**On the electron affinity, band gap and ionisation energy of films with (100) faces that contain oxygen**

For 9 films with (100) faces that contain oxygen I calculated the electron affinity, band gap and ionisation energy with r2SCAN+rVV10, using the unnamed code, and the following table sets out the results. The crystal structures had been relaxed beforehand with a different method, PBEsol.

```
crystal          crystal structure                   film  electron affinity (eV)  band gap (eV)  ionisation energy (eV)
Mg4ZnO5(100)                  C2/m                  8.6 Å                     4.0            0.4                   4.468
SrYCoO4(100)                  I4mm                  7.4 Å                     3.1            0.3                   3.429
TiVO4(100)                 P-42_1m                  9.1 Å                     5.5            0.3                   5.786
ZrO2(100)                        –  8 Å, O at the surface                     3.6            4.0                   7.652
HfO2(100)                   Pca2_1                 10.5 Å                     2.9            4.6                   7.486
Zr3S2O4(100)                     –  8 Å, S at the surface                     5.2            1.7                   6.888
AlIn2Cu3O6(100)               C2/m                  5.1 Å                     4.3            1.3                   5.585
SiGeN2O(100)                  P2_1                  9.6 Å                     3.6            3.4                   7.036
TaCrO4(100)                 Pmn2_1                  9.1 Å                     4.5            1.0                   5.522
```

As a rough rule, the larger the band gap, the higher the ionisation energy, with some exceptions. I would point to TaCrO4(100) and TiVO4(100) as a case that goes against this. Although TaCrO4(100) has the larger band gap (1.0 eV, compared with 0.3 eV), its ionisation energy (5.522 eV) is lower than that of TiVO4(100) (5.786 eV).